For 9 films with (100) faces, the work function and net spin moment per atom were computed with PBEsol, using SIESTA. The results are given in the table. We took the structures as relaxed with PBE and did not relax them again.

```
crystal	crystal structure	film	work function (eV)	net moment per atom (μB)
MnFe6(100)	C2/m	8.9 Å	3.9	2.275
MnFeNi2(100)	I-4m2	5.3 Å	4.1	1.990
Fe3Ni2(100)	C2/m	5.8 Å	4.4	1.944
FeNi3(100)	I4/mmm	5.3 Å	4.6	1.273
MnGaGe(100)	P4/nmm	7.9 Å	4.5	0.884
FePt2Mo(100)	–	9 Å, Fe at the surface	4.7	0.759
Ni3Pt2(100)	C2/m	7.5 Å	5.1	0.616
NbVO4(100)	I-4m2	7.8 Å	4.5	0.333
VO2(100)	P4_2/mnm	4.6 Å	5.4	0.332
```

VO2(100) has the largest work function in the table (5.4 eV), and MnFe6(100) the smallest (3.9 eV). The net spin moment per atom and the work function tend to move in opposite directions here: a larger net spin moment per atom usually comes with a smaller work function. Compare FePt2Mo(100) with NbVO4(100). Although FePt2Mo(100) has the larger net spin moment per atom (0.759 μB versus 0.333 μB), its work function of 4.7 eV is larger than the 4.5 eV of NbVO4(100). The mean work function is 4.2 eV for the 3 crystals that contain manganese and 4.8 eV for all others.